This table covers 20 crystals of space group Amm2. It shows effective hole mass and band gap. These were computed with PBEsol, using GPAW. Note on the mass column: it is taken from the formula, not from the calculations. Calculations of this kind leave one question open: can all these crystals be made? Some exist only on paper.

```
crystal,mean atomic mass (u),hole mass (mₑ),band gap (eV)
CsPbIBr2,125.4,0.167,1.5
Ge2Pb4TeSe4S,120.8,0.208,0.5
Cs2SnPbBr5Cl,102.7,0.082,0.7
Zn2Cd2Te2SeS,90.2,0.153,0.5
ZrHf2Pb3O9,80.9,0.556,2.5
ZnCd2HgS4,77.4,0.224,0.6
Zn4AlGaAg2Se8,75.4,0.225,0.8
LaNbPb2O6,74.2,0.905,2.4
YNbPb2O6,69.2,0.672,2.7
Sr2HfPbO6,65.7,1.005,0.9
PbTiO3,60.6,0.450,1.8
KSn2BiO6,58.1,1.557,1.3
NbAlSn2O6,45.3,0.478,1.4
Al2Ga2AsP3,45.2,0.239,1.3
CeZr3O8,45.1,1.941,2.1
Zr3SnO8,43.4,1.556,3.0
TiSnO3,42.9,0.439,1.2
BaCaTi2O6,36.9,1.244,2.1
Mg2CrWO8,34.4,2.460,2.6
B8SbAsP6,29.3,0.278,0.9
```

Mg2CrWO8 has the largest effective hole mass, at 2.460 mₑ. Cs2SnPbBr5Cl has the smallest, at 0.082 mₑ. Band gap and effective hole mass tend to go together. Where the band gap is larger, the effective hole mass is usually larger too. The tendency does not hold for ZrHf2Pb3O9 and KSn2BiO6. The band gap is 2.5 eV for ZrHf2Pb3O9 and 1.3 eV for KSn2BiO6. The effective hole mass is 0.556 mₑ for ZrHf2Pb3O9 and 1.557 mₑ for KSn2BiO6, so smaller for ZrHf2Pb3O9. For the 12 crystals that contain oxygen, the mean effective hole mass comes to 1.105 mₑ. For all other crystals, it comes to 0.197 mₑ.